The following values are calculated, not measured: density and mean nearest-neighbour distance for 12 crystals of space group P2/m, obtained with PBEsol in VASP 6.6.1.

```json
[
  {"crystal": "Pb4TeSeS2", "density (g/cm³)": 8.1, "mean nearest-neighbour distance (Å)": 3.0119},
  {"crystal": "Al5Cd3", "density (g/cm³)": 5.3, "mean nearest-neighbour distance (Å)": 2.8748},
  {"crystal": "Lu4Sb2AsP", "density (g/cm³)": 9.1, "mean nearest-neighbour distance (Å)": 2.8307},
  {"crystal": "Ta3Nb", "density (g/cm³)": 15.0, "mean nearest-neighbour distance (Å)": 2.8270},
  {"crystal": "Au3PdSb", "density (g/cm³)": 14.3, "mean nearest-neighbour distance (Å)": 2.7048},
  {"crystal": "ZrVMo2", "density (g/cm³)": 8.7, "mean nearest-neighbour distance (Å)": 2.6631},
  {"crystal": "Ni2Pt", "density (g/cm³)": 14.3, "mean nearest-neighbour distance (Å)": 2.5184},
  {"crystal": "NiPdSe4", "density (g/cm³)": 7.3, "mean nearest-neighbour distance (Å)": 2.4072},
  {"crystal": "Y2AlGaN4", "density (g/cm³)": 5.9, "mean nearest-neighbour distance (Å)": 2.2101},
  {"crystal": "Hf2VN3", "density (g/cm³)": 11.7, "mean nearest-neighbour distance (Å)": 2.1452},
  {"crystal": "Hf3NbO8", "density (g/cm³)": 8.6, "mean nearest-neighbour distance (Å)": 2.0549},
  {"crystal": "TaNb3O8", "density (g/cm³)": 7.0, "mean nearest-neighbour distance (Å)": 1.9987}
]
```

Comparing the mean nearest-neighbour distance with the density across the table, no consistent relation emerges. The highest density in the table belongs to Ta3Nb (15.0 g/cm³), and the lowest to Al5Cd3 (5.3 g/cm³). Lu4Sb2AsP and Ta3Nb have nearly the same mean nearest-neighbour distance (2.8307 Å and 2.8270 Å), but clearly different densities (9.1 g/cm³ and 15.0 g/cm³).